Calculated minimum direct gap and effective electron mass of crystals of 5 elements

The values in the table come from PBE calculations in CP2K 2026.2 and give the minimum direct gap and effective electron mass of 12 crystals of 5 elements. A relaxation with PBEsol provides the crystal structures used here.

```
crystal         structure  minimum direct gap (eV)  electron mass (mₑ)
Zn8Cd2TeSeS8           Pm                    0.634                 0.1
ZnCdGeSnO6             R3                    1.642                 0.2
YAl2Ga4InN8            Pm                    1.522                 0.2
Sc2AlGaCd2O8           Pm                    2.084                 0.4
ZrTiGePbO6           Pmm2                    2.769                 0.4
SrMgHfPbO6           Pmm2                    2.040                 0.4
BaTiSnPbO6            I-4                    2.942                 0.5
CaScPbBiO6          F-43m                    2.042                 0.5
Ba3TaGa3Si2O14       P321                    4.077                 0.6
KLaNbBiO6           F-43m                    1.657                 0.8
SrMgHfTiO6           Pmm2                    2.825                 0.8
BaMgWMoO8             I-4                    3.300                 1.6
```

The minimum direct gap ranges from 0.634 eV for Zn8Cd2TeSeS8 to 4.077 eV for Ba3TaGa3Si2O14. In most cases, a crystal with a larger effective electron mass also has a larger minimum direct gap. Compared with ZrTiGePbO6, KLaNbBiO6 has a larger effective electron mass, 0.8 mₑ against 0.4 mₑ, but a minimum direct gap that is smaller, 1.657 eV against 2.769 eV. Of the crystals in the table, 3 contain barium. Their mean minimum direct gap is 3.440 eV, that of the others 1.913 eV. Whether every crystal in this list can be made remains open, since calculations like these do not address it. Some are known only on paper.